Here we look at 9 crystals that contain selenium. For each one, the density and maximum zone-centre phonon frequency without LO shift were calculated with PET-OMat-S, using UPET.

```json
[
  {"crystal": "Hg6TeSe3S2 (P2)", "density (g/cm³)": 7.90, "max. phonon at Γ, no LO shift (cm⁻¹)": 329},
  {"crystal": "ZnPb2Se3 (Immm)", "density (g/cm³)": 7.50, "max. phonon at Γ, no LO shift (cm⁻¹)": 145},
  {"crystal": "MgPb2SeS2 (P-3m1)", "density (g/cm³)": 6.51, "max. phonon at Γ, no LO shift (cm⁻¹)": 237},
  {"crystal": "LaSe (rock salt)", "density (g/cm³)": 6.36, "max. phonon at Γ, no LO shift (cm⁻¹)": 175},
  {"crystal": "Cu2GePbSe4 (I-4)", "density (g/cm³)": 5.76, "max. phonon at Γ, no LO shift (cm⁻¹)": 220},
  {"crystal": "InCuSe2 (P-4m2)", "density (g/cm³)": 5.51, "max. phonon at Γ, no LO shift (cm⁻¹)": 198},
  {"crystal": "Ge6Se5S (C2/m)", "density (g/cm³)": 5.35, "max. phonon at Γ, no LO shift (cm⁻¹)": 173},
  {"crystal": "Ge3SeS2 (Immm)", "density (g/cm³)": 4.75, "max. phonon at Γ, no LO shift (cm⁻¹)": 193},
  {"crystal": "NaLi3Se2 (Cmme)", "density (g/cm³)": 1.92, "max. phonon at Γ, no LO shift (cm⁻¹)": 527}
]
```

Knowing the density of a crystal in this table tells us little about its maximum zone-centre phonon frequency without LO shift.